Change in volume per atom and distance to the site's neighbours in a set of point defects in crystals that contain gallium

The change in volume per atom and distance to the site's neighbours shown below were not measured but calculated, with MACE-MPA-0+D3(BJ) in MACE 0.3.16, for 18 point defects in crystals that contain gallium.

```
crystal     crystal structure                      defect  change in volume (%)  mean distance to neighbours (Å)
AlGa5AsP5                  Pm  Zn-doped, cell of 24 atoms                  0.09                           2.3586
Ga3InSe4                 P3m1  Al-doped, cell of 32 atoms                 -1.14                           2.4386
Ga4Se3S                  P3m1                     16.7% I                  0.10                           2.8573
AlGa2AsP2                P3m1  Si-doped, cell of 24 atoms                 -0.05                           2.3648
Ga3InTeSe3               P3m1  Br-doped, cell of 32 atoms                 -0.67                           2.7958
Ga2O3                    C2/m  Hf-doped, cell of 30 atoms                  2.56                           2.0864
Ga6As5P                  P3m1                       5% Si                 -0.08                           2.3727
Ga2SeS                    R3m  As-doped, cell of 32 atoms                  1.45                           2.4270
Al5Ga3N8                 P3m1                    11.1% Pb                  2.12                           2.1961
AlGa5N6                  P3m1   O-doped, cell of 36 atoms                  0.60                           2.0423
Al2Ga3InP6               Pmm2                     8.33% S                 -0.20                           2.4439
GaIn2Se3                   P1  Ge-doped, cell of 36 atoms                 -0.27                           2.5237
GaInSeS                   R3m  Pb-doped, cell of 28 atoms                 -0.32                           2.6530
Ga4TeSe3                 P3m1  Sb-doped, cell of 32 atoms                 -0.19                           2.6094
GaAgO2                   R-3m  Pb-doped, cell of 28 atoms                  1.33                           2.3019
Ga6AsN5                  P31m  Pb-doped, cell of 36 atoms                  2.80                           2.2906
AlGa4InSb6               P3m1  Si-doped, cell of 36 atoms                 -0.39                           2.6109
Ga4SbAs3                P-43m                     16.7% S                 -0.52                           2.5089
```

Reading down the column, we find that the change in volume per atom is largest for Pb-doped Ga6AsN5, at 2.80 %, and smallest for Al-doped Ga3InSe4, at -1.14 %. The distance to the site's neighbours and the change in volume per atom generally move in opposite directions here: where the distance to the site's neighbours is larger, the change in volume per atom is usually smaller. The comparison of Ga4Se3S with 16.7% I with Al-doped Ga3InSe4 goes against the trend. Although Ga4Se3S with 16.7% I has the larger distance to the site's neighbours of the two, 2.8573 Å rather than 2.4386 Å, its change in volume per atom is larger: 0.10 % against -1.14 %.